**Calculated band gaps for crystals of four elements**

The band gaps of 8 crystals of four elements follow. They were calculated with the unnamed code, using r2SCAN+D3(BJ)-ATM. The crystal structures were relaxed beforehand with a different method, r2SCAN. The mean atomic mass is not a calculated result. It follows from the formula.

| crystal | structure | mean atomic mass (u) | band gap (eV) |
|---|---|---|---|
| Ga2In2AsN3 | R3m | 60.8 | 0.00 |
| Ba2TiRuO6 | P4/mmm | 52.0 | 0.00 |
| Lu2ScAlO6 | C2/m | 51.8 | 4.54 |
| K2TaNbO6 | Cm | 44.8 | 2.61 |
| YScNb2O8 | I-4 | 37.3 | 3.97 |
| ScZnGaO4 | R3m | 34.9 | 2.94 |
| Zr2SiGeO8 | I-4m2 | 34.3 | 5.24 |
| MgAlGaO4 | Cm | 26.4 | 3.98 |

In most cases a higher mean atomic mass goes with a smaller band gap. This is a tendency, not a law. Compare Lu2ScAlO6 and ScZnGaO4. The mean atomic mass of Lu2ScAlO6 is higher: 51.8 u against 34.9 u. But its band gap is larger: 4.54 eV against 2.94 eV. Same mean atomic mass, nearly: 34.9 u for ScZnGaO4, 34.3 u for Zr2SiGeO8. The band gap, however, is 2.94 eV and 5.24 eV.